**Mean nearest-neighbour distance, electron affinity and band gap of films that contain oxygen: calculated values**

For 8 films that contain oxygen, the mean nearest-neighbour distance, electron affinity and band gap were computed at the PBE level with GPAW. The values are given in the table.

| crystal | crystal structure | film | mean nearest-neighbour distance (Å) | electron affinity (eV) | band gap (eV) |
|---|---|---|---|---|---|
| HfSiO4(110) | F-43m | 5.9 Å | 1.702 | 3.2 | 4.529 |
| Mg2Ti3O8(100) | C2/m | 14.6 Å | 1.943 | 3.2 | 2.617 |
| YTaO4(100) | I-4m2 | 6.0 Å | 1.983 | 3.9 | 1.722 |
| ZrGeO4(100) | I-4m2 | 7.7 Å | 1.881 | 4.0 | 2.664 |
| Cu2O(111) | Pn-3m | 12.5 Å | 1.869 | 4.3 | 0.435 |
| ZnCdO2(11-20) | P3m1 | 5.2 Å | 1.978 | 4.7 | 1.129 |
| ZnO(10-10) | – | 11 Å, Zn at the surface | 1.944 | 4.9 | 0.897 |
| AlInO3(001) | C2/m | 17.6 Å | 1.855 | 5.3 | 0.984 |

A larger electron affinity was, as a rule, accompanied by a smaller band gap. One deviation concerned AlInO3(001) and Cu2O(111). Although AlInO3(001) had the larger electron affinity, with 5.3 eV against 4.3 eV, its band gap (0.984 eV) was larger than that of Cu2O(111) (0.435 eV). The largest band gap in the table was found for HfSiO4(110), at 4.529 eV, and the smallest for Cu2O(111), at 0.435 eV.